Calculations with PBE+D3(BJ) in the unnamed code gave density of states near the Fermi level and mean nearest-neighbour distance for 19 crystals of space group R3m, as tabulated below.

```
crystal      DOS within 0.2 eV of the Fermi level (states/eV per atom)  mean nearest-neighbour distance (Å)
TaAsCl                                                           0.520                                 2.58
TaS2                                                             0.536                                 2.46
InBiTe2S                                                         0.239                                 2.92
ScBi3Te2Se                                                       0.527                                 2.97
Cd2BiCl                                                          0.199                                 2.83
Hg2AsI                                                           0.084                                 2.69
NbSeS                                                            0.890                                 2.51
Li2Ga2TeSe3                                                      0.512                                 2.57
Cd2SbCl                                                          0.186                                 2.76
GaSbTe2Se                                                        0.179                                 2.84
Zn2SbBr                                                          0.138                                 2.60
Mg2HgGeO4                                                        0.251                                 2.08
ZnCuAsBr                                                         0.247                                 2.42
Zn2BiBr                                                          0.162                                 2.68
NbS2                                                             0.864                                 2.47
Hg2AsCl                                                          0.166                                 2.64
Na2Ga2TeSe3                                                      0.906                                 2.71
SiPbAs2                                                          0.150                                 2.45
In2TeSeS                                                         0.209                                 2.72
```

Values of mean nearest-neighbour distance range from 2.08 Å for Mg2HgGeO4 to 2.97 Å for ScBi3Te2Se. Density of states near the Fermi level does not follow mean nearest-neighbour distance in any clear way across this table.